The table lists the change in volume per atom and distance to the site's neighbours of 10 phosphorus-doped crystals, calculated with LDA in VASP 6.6.1.

| crystal | crystal structure | defect | change in volume (%) | mean distance to neighbours (Å) |
|---|---|---|---|---|
| CuBiSeO | P4/nmm | P-doped, cell of 32 atoms | 4.86 | 2.55 |
| Si2Ge2Sn | R3m | P-doped, cell of 30 atoms | 0.14 | 2.51 |
| Ge | P6_3/mmc | P-doped, cell of 32 atoms | -0.12 | 2.43 |
| MgZnSe2 | R3m | P-doped, cell of 28 atoms | -0.47 | 2.41 |
| Si2GeSn | P-4m2 | P-doped, +2.4% biaxial strain in the (001) plane, cell of 32 atoms | -0.97 | 2.38 |
| SiGe | Pm | P-doped, cell of 32 atoms | -0.52 | 2.37 |
| Si | diamond | P-doped, cell of 32 atoms | -0.85 | 2.32 |
| CsPt2Se3 | R-3m | P-doped, cell of 24 atoms | -0.18 | 2.29 |
| Zn5CdTe3S3 | P3m1 | P-doped, cell of 36 atoms | -2.75 | 2.29 |
| Zr3Si5C8 | P-4 | P-doped, cell of 32 atoms | -0.68 | 1.86 |

The distance to the site's neighbours and the change in volume per atom tend to rise together across the table. The tendency does not hold for P-doped Si2GeSn and P-doped CsPt2Se3. Although P-doped Si2GeSn has a larger distance to the site's neighbours, 2.38 Å against 2.29 Å, its change in volume per atom of -0.97 % is smaller than the -0.18 % of P-doped CsPt2Se3. P-doped CuBiSeO has the largest distance to the site's neighbours in the set, 2.55 Å, while P-doped Zr3Si5C8 has the smallest distance to the site's neighbours, 1.86 Å.